Computed distance to the site's neighbours, change in volume per atom and substitution energy of nitrogen-doped crystals

The data cover 15 nitrogen-doped crystals. Their distance to the site's neighbours, change in volume per atom and substitution energy were computed in SevenNet at the SevenNet-l3i5+D3(BJ) level.

```
crystal    crystal structure                     defect  mean distance to neighbours (Å)  change in volume (%)  substitution energy (eV)
Ca3PbO                 Pm-3m  N-doped, cell of 35 atoms                            2.381                -0.034                       3.5
YClO                  P4/nmm  N-doped, cell of 24 atoms                            2.240                 0.855                       5.2
Sn2Se3S                 P3m1  N-doped, cell of 24 atoms                            2.191                -4.673                       2.7
CdO                 P4_2/mnm  N-doped, cell of 32 atoms                            2.185                -0.116                       4.0
PtSn2S6                P-3m1  N-doped, cell of 36 atoms                            2.116                -0.939                       3.1
MgZnO2                  R-3m  N-doped, cell of 32 atoms                            2.092                -0.229                       4.4
Sb2O5                   Cmcm  N-doped, cell of 42 atoms                            2.015                 0.286                       3.8
SnSiO4                  Cmmm  N-doped, cell of 24 atoms                            1.993                 0.169                       4.6
SiSn3O8                 Cmmm  N-doped, cell of 24 atoms                            1.992                 0.957                       4.6
NaNbO3                   R3c  N-doped, cell of 30 atoms                            1.941                 0.822                       4.9
BaTiO3                   R3m  N-doped, cell of 35 atoms                            1.927                 0.085                       4.9
ScAlCu2O4              P-3m1  N-doped, cell of 32 atoms                            1.821                 0.577                       4.2
TiSi3O8                 Immm  N-doped, cell of 36 atoms                            1.792                 1.240                       4.8
Y2SiGeO7                  Cm  N-doped, cell of 33 atoms                            1.741                 0.780                       5.4
LuScSi2O7                 C2  N-doped, cell of 33 atoms                            1.688                 0.307                       5.2
```

As a rule, a higher substitution energy comes with a larger change in volume per atom. The trend is clear but not strict. N-doped LuScSi2O7 and N-doped SiSn3O8 go against this tendency. N-doped LuScSi2O7 has the higher substitution energy of the two (5.2 eV against 4.6 eV). Yet its change in volume per atom is smaller (0.307 % against 0.957 %). The mean substitution energy is 4.9 eV for the 5 crystals that contain silicon. It is 4.1 eV for the remaining crystals.